We calculated the mean nearest-neighbour distance and formation energy of 11 crystals of three elements. The calculations used PW91 and were run in SIESTA. The mean atomic mass column is not computed. It is fixed by the chemical formula.

| crystal | mean nearest-neighbour distance (Å) | mean atomic mass (u) | formation energy (eV/atom) |
|---|---|---|---|
| LiTaO3 (R3c) | 1.956 | 47.18 | -2.9044 |
| KTaO3 (cubic perovskite) | 2.175 | 53.61 | -2.8841 |
| AlGa3O6 (R3) | 1.930 | 33.21 | -2.1654 |
| TaVN2 (Imm2) | 2.147 | 64.98 | -1.4027 |
| YAl3N4 (Cmmm) | 2.102 | 28.23 | -1.3944 |
| Ba2CuSe3 (P-6) | 2.643 | 95.85 | -1.1266 |
| Ga2CdSe4 (I-4) | 2.502 | 81.11 | -0.6576 |
| NaBiTe2 (R-3m) | 3.208 | 121.79 | -0.5767 |
| Cr2TeSe (P-3m1) | 2.777 | 77.64 | -0.2870 |
| GeSb2Te4 (I-4m2) | 3.032 | 118.08 | 0.0065 |
| Ni2CuIr (Pmmm) | 2.569 | 93.29 | 0.0505 |

The mean nearest-neighbour distance and the formation energy tend to rise together. A larger mean nearest-neighbour distance usually comes with a higher formation energy. An exception to the trend: NaBiTe2 has a larger mean nearest-neighbour distance than Ni2CuIr (3.208 Å against 2.569 Å), but a lower formation energy (-0.5767 eV/atom against 0.0505 eV/atom).